Below are 6 films with (11-20) faces that contain oxygen with their electron affinity and ionisation energy. I computed every value in CP2K 2026.2 at the PBEsol level. Before these calculations, the crystal structures were relaxed with r2SCAN.

```
crystal          crystal structure    film  electron affinity (eV)  ionisation energy (eV)
PdAs2O6(11-20)               P-31m   9.8 Å                    6.53                    6.67
TiO2(11-20)                 P6_222   9.5 Å                    4.30                    7.25
MgZnO2(11-20)                  R3m   4.8 Å                    3.60                    5.57
LaAlO3(11-20)                 R-3c   8.0 Å                    2.52                    6.21
RbSrCO3F(11-20)              P-6m2  13.2 Å                    1.60                    5.23
BaSrO2(11-20)                P-6m2   9.1 Å                    1.09                    2.15
```

The electron affinity ranges from 1.09 eV for BaSrO2(11-20) up to 6.53 eV for PdAs2O6(11-20). Most crystals with a larger electron affinity also come out with a higher ionisation energy. Against this tendency, the ionisation energy of PdAs2O6(11-20) (6.67 eV) is lower than that of TiO2(11-20) (7.25 eV), although PdAs2O6(11-20) has a larger electron affinity (6.53 eV against 4.30 eV).